### Table of mean nearest-neighbour distance and ionisation energy for films that contain magnesium

The table lists the calculated mean nearest-neighbour distance and ionisation energy of 11 films that contain magnesium. All values were obtained with r2SCAN in VASP.

| crystal | crystal structure | film | mean nearest-neighbour distance (Å) | ionisation energy (eV) |
|---|---|---|---|---|
| Mg2Si(111) | antifluorite | 14.6 Å | 2.712 | 3.35 |
| Mg2C(110) | antifluorite | 7.7 Å | 2.266 | 4.01 |
| MgBe2As2(11-20) | P-3m1 | 3.8 Å | 2.291 | 5.54 |
| Mg3Se2S(10-10) | P-3m1 | 6.6 Å | 2.434 | 4.42 |
| BaMgSi(100) | P4/nmm | 6.9 Å | 2.910 | 3.14 |
| MgHg2S3(11-20) | P3m1 | 6.2 Å | 2.449 | 5.97 |
| Mg5ZnO6(100) | C2/m | 19.0 Å | 2.094 | 5.16 |
| Mg3P2(111) | Pn-3m | 10.4 Å | 2.530 | 4.29 |
| KMgBi(100) | P4/nmm | 12.2 Å | 3.141 | 3.66 |
| MgF2(001) | rutile | 4.5 Å | 1.886 | 7.93 |
| MgSe(11-20) | wurtzite | 8.4 Å | 2.511 | 6.60 |

The mean nearest-neighbour distance ranges from 1.886 Å for MgF2(001) to 3.141 Å for KMgBi(100). The mean nearest-neighbour distance and the ionisation energy tend to move in opposite directions: where the mean nearest-neighbour distance is larger, the ionisation energy is mostly lower. MgSe(11-20) and Mg2C(110) depart from this tendency. The mean nearest-neighbour distance of MgSe(11-20) is larger (2.511 Å against 2.266 Å), but its ionisation energy is higher (6.60 eV against 4.01 eV). The comparison of MgHg2S3(11-20) with Mg5ZnO6(100) gives a further exception. Although the mean nearest-neighbour distance of MgHg2S3(11-20) is larger (2.449 Å against 2.094 Å), its ionisation energy is higher than that of Mg5ZnO6(100) (5.97 eV against 5.16 eV). The mean nearest-neighbour distance of Mg3P2(111), 2.530 Å, is close to that of MgSe(11-20), 2.511 Å. Their ionisation energies differ clearly: 4.29 eV against 6.60 eV.